Table of lattice parameter a and formation energy for crystals of space group I-43d that contain bismuth

For 8 crystals of space group I-43d that contain bismuth, the table gives the lattice parameter a and formation energy as calculated with PBE in VASP. The column for mean atomic mass comes from the formula alone.

```
crystal	mean atomic mass (u)	a (Å)	formation energy (eV/atom)
Lu3Co3Bi4	153.76	9.626	-0.288
Tm3Co3Bi4	151.95	9.659	-0.313
Er3Co3Bi4	151.45	9.674	-0.324
Tb3Ni3Bi4	148.88	9.716	-0.561
Pr3Ni3Bi4	143.47	9.910	-0.586
Nd3Ni3Bi4	144.47	9.867	-0.587
La3Ni3Bi4	142.87	9.975	-0.647
Si3Bi4O12	58.53	10.428	-2.036
```

If we rank the crystals by lattice parameter a, the ranking by mean atomic mass comes out exactly reversed.